Elastic constant C33, lattice parameter a, elastic constant C11 and longitudinal speed of sound across crystals of space group P-6 that contain germanium

This table holds elastic constant C33, lattice parameter a, elastic constant C11 and longitudinal speed of sound for 8 crystals of space group P-6 that contain germanium, all calculated in UPET at the PET-OMAD-S level.

| crystal | C33 (GPa) | a (Å) | C11 (GPa) | longitudinal speed of sound (km/s) |
|---|---|---|---|---|
| Pt6SiGeSn | 212.84 | 6.681 | 247.6 | 3.738 |
| Ge3Sn3N8 | 265.95 | 8.383 | 130.7 | 5.077 |
| Pt6SiGe2 | 207.06 | 6.652 | 247.3 | 3.888 |
| Hf3Ge3N8 | 284.38 | 8.507 | 183.8 | 5.189 |
| Pt6Si2Ge | 238.37 | 6.530 | 283.9 | 4.116 |
| Pd6SiGe2 | 168.23 | 6.555 | 241.7 | 4.713 |
| Zr2Pd12Si3Ge | 203.40 | 7.219 | 243.8 | 4.817 |
| ZrPd12Si3Ge2 | 156.70 | 6.909 | 234.2 | 4.508 |

Crystals with a higher longitudinal speed of sound mostly have a lower elastic constant C11. Compare Zr2Pd12Si3Ge and ZrPd12Si3Ge2: longitudinal speed of sound is 4.817 km/s and 4.508 km/s, elastic constant C11 is 243.8 GPa and 234.2 GPa. So Zr2Pd12Si3Ge has the higher longitudinal speed of sound but the higher elastic constant C11. Mean longitudinal speed of sound: 3.914 km/s for the 3 crystals that contain platinum, 4.861 km/s for the rest.